The following table gathers 13 crystals of space group P4/mmm, together with their elastic constant C11, transverse speed of sound and elastic constant C12 as calculated at the MACE-MPA-0 level in MACE.

```json
[
  {"crystal": "Nd2TiAlO6", "C11 (GPa)": 319.74, "transverse speed of sound (km/s)": 3.77, "C12 (GPa)": 123},
  {"crystal": "Al3Ag", "C11 (GPa)": 120.85, "transverse speed of sound (km/s)": 2.12, "C12 (GPa)": 74},
  {"crystal": "GaRh5P", "C11 (GPa)": 303.77, "transverse speed of sound (km/s)": 2.80, "C12 (GPa)": 190},
  {"crystal": "TaCo2Ir", "C11 (GPa)": 462.63, "transverse speed of sound (km/s)": 3.08, "C12 (GPa)": 236},
  {"crystal": "BaSrCuTeO2", "C11 (GPa)": 120.96, "transverse speed of sound (km/s)": 2.35, "C12 (GPa)": 58},
  {"crystal": "TaAl5Rh4", "C11 (GPa)": 327.59, "transverse speed of sound (km/s)": 3.35, "C12 (GPa)": 133},
  {"crystal": "TiCdSeO2", "C11 (GPa)": 326.23, "transverse speed of sound (km/s)": 2.96, "C12 (GPa)": 90},
  {"crystal": "Cs2AlAuI6", "C11 (GPa)": 38.30, "transverse speed of sound (km/s)": 1.29, "C12 (GPa)": 15},
  {"crystal": "Ba2Zr3PbO9", "C11 (GPa)": 287.29, "transverse speed of sound (km/s)": 3.49, "C12 (GPa)": 90},
  {"crystal": "La3Al2RuO9", "C11 (GPa)": 335.12, "transverse speed of sound (km/s)": 3.51, "C12 (GPa)": 152},
  {"crystal": "Ti2CoCu", "C11 (GPa)": 147.77, "transverse speed of sound (km/s)": 1.80, "C12 (GPa)": 125},
  {"crystal": "NaLuBiI", "C11 (GPa)": 66.76, "transverse speed of sound (km/s)": 1.64, "C12 (GPa)": 39},
  {"crystal": "BaNb2SnO6", "C11 (GPa)": 298.24, "transverse speed of sound (km/s)": 2.79, "C12 (GPa)": 116}
]
```

As a rule, though not without exceptions, the crystals whose elastic constant C11 is higher are also those whose transverse speed of sound is higher. You can see an exception in TaCo2Ir and Nd2TiAlO6: TaCo2Ir has the higher elastic constant C11 of the two, 462.63 GPa compared with 319.74 GPa, and still its transverse speed of sound (3.08 km/s) is lower than that of Nd2TiAlO6 (3.77 km/s). Likewise, the transverse speed of sound of TiCdSeO2, 2.96 km/s, is lower than that of Ba2Zr3PbO9, 3.49 km/s, even though the elastic constant C11 of TiCdSeO2 is higher (326.23 GPa versus 287.29 GPa). A mean transverse speed of sound of 3.15 km/s is found for the 6 crystals that contain oxygen, against 2.30 km/s for all the others.